## A table of formation energy, maximum zone-centre phonon frequency without LO shift and volume per atom for crystals that contain indium

The values in the table below are the formation energy, maximum zone-centre phonon frequency without LO shift and volume per atom of 10 crystals that contain indium, calculated with PET-MAD-S 1.6 using UPET. The mean atomic mass in the table is not a result of the calculations but follows directly from the formula.

| crystal | structure | formation energy (eV/atom) | max. phonon at Γ, no LO shift (cm⁻¹) | mean atomic mass (u) | volume per atom (Å³) |
|---|---|---|---|---|---|
| GaIn3Te4 | I422 | -0.33 | 184 | 115.6 | 32.17 |
| InAg2Sb | P-6m2 | 0.04 | 185 | 113.1 | 23.16 |
| AlInBSb3 | Cm | 0.07 | 531 | 86.3 | 26.66 |
| GaInP2 | R3m | -0.41 | 353 | 61.6 | 22.95 |
| CuInS2 | I-42d | -0.66 | 316 | 60.6 | 21.21 |
| NaInS2 | I-42d | -1.10 | 335 | 50.5 | 26.46 |
| AlIn2AsN4 | I-42m | -0.10 | 642 | 48.4 | 13.96 |
| YSc2InN4 | R3m | -1.57 | 638 | 43.7 | 12.41 |
| InCuF4 | C2/m | -2.19 | 485 | 42.4 | 14.15 |
| InB5N6 | Cm | -0.83 | 1276 | 21.1 | 7.86 |

The maximum zone-centre phonon frequency without LO shift tends to move opposite to the mean atomic mass, in the sense that crystals whose mean atomic mass is higher mostly have a lower maximum zone-centre phonon frequency without LO shift. Not every pair fits, though. AlInBSb3 has a mean atomic mass of 86.3 u and NaInS2 one of 50.5 u, so AlInBSb3 is the one with the higher mean atomic mass, and still its maximum zone-centre phonon frequency without LO shift of 531 cm⁻¹ is higher than the 335 cm⁻¹ of NaInS2. A further case is AlIn2AsN4 set against InCuF4. Even though the mean atomic mass of AlIn2AsN4 (48.4 u) is higher than that of InCuF4 (42.4 u), its maximum zone-centre phonon frequency without LO shift is higher, at 642 cm⁻¹ compared with 485 cm⁻¹ for InCuF4. If you separate out the 3 crystals that contain nitrogen, their mean maximum zone-centre phonon frequency without LO shift is 852 cm⁻¹, against 341 cm⁻¹ for the remaining ones.